### Change in volume per atom and distance to the site's neighbours: calculated values for point defects in crystals that contain aluminium

The 14 point defects in crystals that contain aluminium in this table are compared by change in volume per atom and distance to the site's neighbours. The calculations used LDA and were run in CP2K.

```
crystal      crystal structure                                                              defect  change in volume (%)  mean distance to neighbours (Å)
AlBN2                     C222                     12.5% Si, +3% biaxial strain in the (110) plane                   1.8                           1.7619
AlGaIn2O6                P-6m2                                                             16.7% F                   6.3                           1.9610
Sc2AlN3                   P2/m                                                             4.17% C                   0.5                           2.1594
AlGa3P4                   P3m1                                                            8.33% Si                  -0.4                           2.2723
AlIn3P3N                  Amm2                                                              25% Ge                   0.4                           2.3062
Al2PN                      R3m                                           S-doped, cell of 28 atoms                   3.9                           2.4166
AlBAs2                      Cm                                          Ge-doped, cell of 32 atoms                   3.1                           2.4502
Al2CdSe4              I4_1/amd                                          Hg-doped, cell of 28 atoms                   0.2                           2.5924
Al4Ga4SbAs7                 Pm                                          Sn-doped, cell of 32 atoms                   2.1                           2.6149
Al7Sb6As                   R3m                                                            14.3% Zn                  -0.9                           2.6161
AlIn2SbP2                 Imm2                                          Sn-doped, cell of 30 atoms                  -0.1                           2.6454
Al3GaIn2Sb6                 Cm                                                            8.33% Te                   1.5                           2.8263
AlIn2Sb2As                P3m1  Pb-doped, +2% biaxial strain in the (0001) plane, cell of 24 atoms                   0.8                           2.8274
Al                         fcc                                                            1.85% Cd                   0.8                           2.8606
```

The table shows no clear relation between distance to the site's neighbours and change in volume per atom. Of the crystals listed, Al with 1.85% Cd has the largest distance to the site's neighbours, 2.8606 Å, and AlBN2 with 12.5% Si has the smallest, 1.7619 Å. The mean distance to the site's neighbours is 2.1610 Å for the 4 crystals that contain nitrogen and 2.5667 Å for all others.